## Data brief: maximum atomic spin moment and density of states near the Fermi level of films that contain platinum

For each of 9 films that contain platinum, the table gives the maximum atomic spin moment and density of states near the Fermi level as calculated with PBE in VASP.

```
crystal         crystal structure                     film  max. spin moment of an atom (μB)  DOS within 0.2 eV of the Fermi level (states/eV per atom)
VCrPt4(100)                  C2/m                   12.6 Å                             3.049                                                       0.96
CoPt(110)                  P4/mmm                    7.6 Å                             2.050                                                       1.52
CoNi3Pt2(100)                   –  13 Å, Pt at the surface                             1.969                                                       1.39
TiCo2Pt(110)                    –   8 Å, Pt at the surface                             1.609                                                       1.14
VPt3(111)              Cu3Au type                    9.1 Å                             1.171                                                       1.20
Ga3CoPt2(001)                   –   8 Å, Co at the surface                             1.035                                                       0.72
Ni3Pt2(100)                  C2/m                    7.5 Å                             0.849                                                       1.64
Ni3Pt(100)                   C2/m                   12.7 Å                             0.746                                                       1.68
Al3CoNiPt(110)               C2/m                   14.6 Å                             0.506                                                       0.51
```

The largest maximum atomic spin moment belongs to VCrPt4(100) and the smallest maximum atomic spin moment to Al3CoNiPt(110). No clear link between the density of states near the Fermi level and the maximum atomic spin moment appears in these data. The 4 crystals that contain nickel have a mean maximum atomic spin moment of 1.018 μB, against 1.783 μB for the others.